# Crystals that contain silver: elastic constant C44, Young's modulus, elastic constant C13 and density

Below, 15 crystals that contain silver are listed together with their elastic constant C44, Young's modulus, elastic constant C13 and density. All values were computed in UPET with PET-OMAD-S.

| crystal | structure | C44 (GPa) | Young's modulus (GPa) | C13 (GPa) | density (g/cm³) |
|---|---|---|---|---|---|
| NaAgCl2 | P3m1 | 14.99 | 32.5 | 28 | 3.974 |
| SrAgO2 | P4/mmm | 23.98 | 122.1 | 31 | 6.511 |
| AlAgSiSe4 | I-4 | 27.46 | 50.9 | 31 | 4.789 |
| Mg2AlAgSe4 | I-42m | 20.31 | 43.5 | 44 | 4.130 |
| BaNbAg2Sb4 | P4mm | 25.13 | 36.7 | 45 | 7.832 |
| BeAg2SnSe4 | I-42m | 24.86 | 47.5 | 51 | 5.758 |
| Cu2Ag2TeSe | P4mm | 0.67 | 19.8 | 60 | 8.384 |
| Cu2AgAuSn2 | I4mm | 10.58 | 57.3 | 76 | 10.479 |
| InAg6Pb | P4/mmm | 24.22 | 51.5 | 77 | 10.857 |
| TiAl2Ag | P4/mmm | 70.91 | 134.1 | 89 | 5.494 |
| TiGa2Ag | P4/mmm | 52.72 | 112.0 | 90 | 7.873 |
| CuAgPdBi | P3m1 | 27.49 | 41.2 | 97 | 10.985 |
| AlAgAu | R3m | 37.25 | 67.4 | 100 | 11.175 |
| AlCuAg2 | P4/mmm | 57.86 | 97.5 | 108 | 8.566 |
| Cu2AgPt | R-3m | 44.64 | 152.6 | 108 | 12.984 |

The density ranges from 3.974 g/cm³ for NaAgCl2 to 12.984 g/cm³ for Cu2AgPt. Elastic constant C13 and density are positively correlated in this set: crystals whose elastic constant C13 is higher mostly have a higher density. Compared with BaNbAg2Sb4, TiAl2Ag combines a higher elastic constant C13 (89 GPa versus 45 GPa) with a lower density (5.494 g/cm³ versus 7.832 g/cm³), contrary to the tendency stated above. The 5 crystals that contain copper have a mean density of 10.280 g/cm³, compared with 6.839 g/cm³ for the others.

Calculations such as these cannot establish that every crystal listed can be made. Some of them exist only on paper.